Computed band gaps of selected crystals that contain sulfur

The table below lists the band gaps of 13 crystals that contain sulfur, calculated with PBE in PySCF. Each crystal structure was first relaxed with PBEsol, and the calculations were then performed on the relaxed structures. No calculation was needed for the mean atomic mass, which is obtained from the formula.

| crystal | band gap (eV) | mean atomic mass (u) |
|---|---|---|
| Tl3SbS3 (R3m) | 1.172 | 118.73 |
| CdPbS2 (P4/mmm) | 0.000 | 95.93 |
| Pd4S (P-42_1c) | 0.000 | 91.55 |
| Sn2SeS (Pmn2_1) | 0.477 | 87.11 |
| LaS (rock salt) | 0.000 | 85.48 |
| GaAgTeS (P3m1) | 0.000 | 84.31 |
| CeSO (half-Heusler) | 0.657 | 62.73 |
| SnS2 (Fd-3m) | 1.124 | 60.94 |
| Zn2SeS (P3m1) | 1.577 | 60.45 |
| FeSbS3 (R3c) | 0.000 | 54.76 |
| AlMo4S8 (F-43m) | 0.000 | 51.33 |
| YNbSN2 (P-6m2) | 0.192 | 48.38 |
| NaS (P6_3/mmc) | 1.242 | 27.52 |

For this set of crystals, the mean atomic mass neither rises nor falls consistently with the band gap.